## The mean nearest-neighbour distance and surface energy of films with (10-10) faces

Here we turn to 14 films with (10-10) faces. Their mean nearest-neighbour distance and surface energy, as calculated with PET-OMat-S in UPET, are listed in the table that follows.

```
crystal          crystal structure    film  mean nearest-neighbour distance (Å)  surface energy (J/m²)
ReB2(10-10)               P6_3/mmc   5.0 Å                                 1.87                   2.96
MgGeN2(10-10)                 R-3m   3.4 Å                                 2.00                   1.95
Zr2NbN3(10-10)               P-3m1   8.4 Å                                 2.14                   2.20
YSc2N3(10-10)                P-3m1  11.2 Å                                 2.15                   2.64
Nb2C(10-10)              CdI2 type  10.9 Å                                 2.17                   2.76
MnNi(10-10)                   R-3m   4.9 Å                                 2.43                   2.32
AlP(10-10)               NiAs type   9.3 Å                                 2.49                   0.88
CoRh(10-10)              NiAs type   9.1 Å                                 2.51                   1.99
Ru(10-10)                      hcp   4.6 Å                                 2.58                   2.81
Ir(10-10)                      hcp  14.3 Å                                 2.69                   2.21
MgTe(10-10)               wurtzite  15.8 Å                                 2.78                   0.28
Mg2Zn(10-10)                 P-62m   4.6 Å                                 2.81                   0.71
CdTe(10-10)               wurtzite  12.1 Å                                 2.82                   0.17
Li3LaBi2(10-10)              P-3m1  16.2 Å                                 2.90                   0.73
```

In the table, Li3LaBi2(10-10) has the largest mean nearest-neighbour distance and ReB2(10-10) the smallest, with values of 2.90 Å and 1.87 Å respectively. The table suggests that the surface energy generally runs against the mean nearest-neighbour distance: crystals whose mean nearest-neighbour distance is larger mostly have a surface energy that is lower. The tendency does not hold for Ru(10-10) and MgGeN2(10-10). With a larger mean nearest-neighbour distance (2.58 Å against 2.00 Å), Ru(10-10) still has a higher surface energy (2.81 J/m² against 1.95 J/m²).